Computed densities for a set of crystals that contain nickel

This entry collects the densities of 10 crystals that contain nickel. The values are results of PBEsol calculations performed with VASP. The mean atomic mass given in the table is determined by the composition alone and does not derive from the calculations.

| crystal | mean atomic mass (u) | density (g/cm³) |
|---|---|---|
| Al5Ni (R-3c) | 32.27 | 3.641 |
| NiPdRu2Si8 (P2/m) | 49.33 | 5.613 |
| Sr2VNiO6 (P4/mmm) | 38.09 | 5.786 |
| Mg4NiAg3Sb4 (P-43m) | 80.55 | 6.265 |
| Co3NiSi3Ge (Amm2) | 49.05 | 7.155 |
| Fe7CoNi6 (P4/mmm) | 57.29 | 8.871 |
| Fe3Ni (Cu3Au type) | 56.56 | 8.888 |
| Co2NiPt5Si8 (Cm) | 86.04 | 10.517 |
| Ni3Pb2 (R-3m) | 118.10 | 12.050 |
| Al3NiPt4 (P3m1) | 114.99 | 13.416 |

The density ranges from 3.641 g/cm³ for Al5Ni to 13.416 g/cm³ for Al3NiPt4. Crystals with a higher density tend, on the whole, to have a higher mean atomic mass as well. Compare Fe3Ni and Mg4NiAg3Sb4: the density is higher for Fe3Ni (8.888 g/cm³ against 6.265 g/cm³), whereas the mean atomic mass of Fe3Ni is lower (56.56 u against 80.55 u). This does not follow the tendency. Although its atoms are heavier, Mg4NiAg3Sb4 is the less dense of the two, because they take up more room: 21.35 Å³ per atom against 10.57 Å³ for Fe3Ni.